## Calculated elastic constant C33, elastic constant C44, elastic constant C11 and Young's modulus of crystals that contain caesium

The values in this table are calculated elastic constant C33, elastic constant C44, elastic constant C11 and Young's modulus for 9 crystals that contain caesium, obtained with PET-MAD-S 1.6 as implemented in UPET.

```
crystal             C33 (GPa)  C44 (GPa)  C11 (GPa)  Young's modulus (GPa)
CsLuF4 (R-3m)             112      28.84         90                   69.0
CsRbSnF6 (P3m1)            44      14.58         49                   36.5
Cs2CuBiI6 (P4/mmm)         32       8.66         40                   25.4
CsNaF2 (P4/mmm)            66       8.49         51                   36.0
Cs4PCl (P-6m2)             19       8.09         26                   14.6
Cs2LiAlI6 (P4/mmm)         23       7.04         28                   21.8
Cs2GeSnI6 (P4/mmm)         39       6.47         38                   23.8
CsRbClF (P4/mmm)           47       6.26         28                   24.1
CsTlBrF (P4mm)             27       1.56         22                   12.4
```

Of all entries, CsLuF4 has the highest elastic constant C11 (90 GPa) and CsTlBrF the lowest (22 GPa). Where the elastic constant C11 is higher, the Young's modulus is mostly higher too. CsNaF2 and CsRbSnF6 go against this tendency. The elastic constant C11 of CsNaF2 is higher (51 GPa against 49 GPa), yet its Young's modulus is lower: 36.0 GPa against 36.5 GPa.